Table of minimum optical phonon frequency, volume per atom, maximum zone-centre phonon frequency without LO shift and formation energy for crystals of three elements

The table lists minimum optical phonon frequency, volume per atom, maximum zone-centre phonon frequency without LO shift and formation energy for 10 crystals of three elements, calculated with MACE-MPA-0 in MACE.

```
crystal            min. optical phonon at Γ (cm⁻¹)  volume per atom (Å³)  max. phonon at Γ, no LO shift (cm⁻¹)  formation energy (eV/atom)
HfGe2Sn (R3m)                                   20                28.895                                 185.6                      0.2837
Ta4WMo5 (P4/mmm)                                46                16.657                                 249.3                     −0.1679
CrWP4 (Cm)                                     125                13.973                                 390.8                     −0.3574
MnAlCo2 (Heusler)                              219                11.705                                 325.4                     −0.3832
CuPd5Sn2 (Pmm2)                                 58                16.150                                 184.1                     −0.4459
RbLaBi (I4/mmm)                                 46                42.853                                 102.0                     −0.5609
MgCu6O7 (C2/m)                                −200                 9.558                                 417.2                     −0.8606
Zr5Se3S (Cm)                                    83                21.951                                 253.9                     −1.1947
Zn5CuO6 (P31m)                                  81                12.364                                 492.8                     −1.3746
MgCd4O5 (R-3m)                                  56                12.797                                 461.0                     −1.4586
```

Here the minimum optical phonon frequency and the maximum zone-centre phonon frequency without LO shift are not clearly related.

The table reports imaginary frequencies as negative numbers. Where they occur, the structure is not stable in this form.